Here we summarize MACE-MPA-0 calculations in MACE of the transverse speed of sound and elastic constant C13 for 20 crystals that contain carbon. Only the mean atomic mass is not a calculated result. It is obtained from the chemical formula.

```
crystal             transverse speed of sound (km/s)  mean atomic mass (u)  C13 (GPa)
HfNbCN (P3m1)                                   3.81                    74     136.82
Hf4VC5 (I4/mmm)                                 3.99                    82     121.13
V5CN4 (R-3m)                                    3.82                    32     232.62
TaNbVC3 (P3m1)                                  4.49                    60     215.66
HfNb2CN2 (P-3m1)                                3.52                    67     202.57
Al2Co6C (P4/mmm)                                3.49                    47     167.26
TaAlMoC (P-6m2)                                 3.22                    79     126.13
TaSi7C8 (R3m)                                   5.18                    30      93.97
TaNbCN (P-6)                                    2.71                    75     195.64
HfTaSiC (R3m)                                   2.28                   100     111.25
VSi3C4 (P3m1)                                   5.45                    23     103.87
Sb2CS (P6_3/mmc)                                2.54                    72      85.51
TaNbC (P-3m1)                                   3.03                    95     171.59
Hf2Nb3C5 (R-3m)                                 4.37                    70     200.72
Hf5CO4 (R-3m)                                   2.53                    97     194.55
HfSiCN (P4/mmm)                                 3.57                    58     160.53
Ti3NbC4 (R-3m)                                  5.91                    36     166.60
AlCdNi6C2 (P4/mmm)                              2.85                    52     125.00
Ta2NbSiC2 (I4mm)                                2.92                    84     131.57
Nb2WCN2 (P-6m2)                                 3.23                    68     212.57
```

The transverse speed of sound and the mean atomic mass tend to move in opposite directions, so a higher transverse speed of sound usually comes with a lower mean atomic mass. One exception is Hf4VC5, with a transverse speed of sound of 3.99 km/s and a mean atomic mass of 82 u, compared with AlCdNi6C2, with a transverse speed of sound of 2.85 km/s and a mean atomic mass of 52 u. Its transverse speed of sound is higher, but its mean atomic mass is higher.

Comparing Hf2Nb3C5 with Al2Co6C gives a further exception. The transverse speed of sound is higher for Hf2Nb3C5 (4.37 km/s against 3.49 km/s), but the mean atomic mass of Hf2Nb3C5 is higher (70 u against 47 u). Averaged over the 4 crystals that contain vanadium, the transverse speed of sound is 4.44 km/s. For the rest of the table it is 3.45 km/s. The crystals HfNbCN and V5CN4 have nearly the same transverse speed of sound, 3.81 km/s and 3.82 km/s, but clearly different values of mean atomic mass, 74 u and 32 u.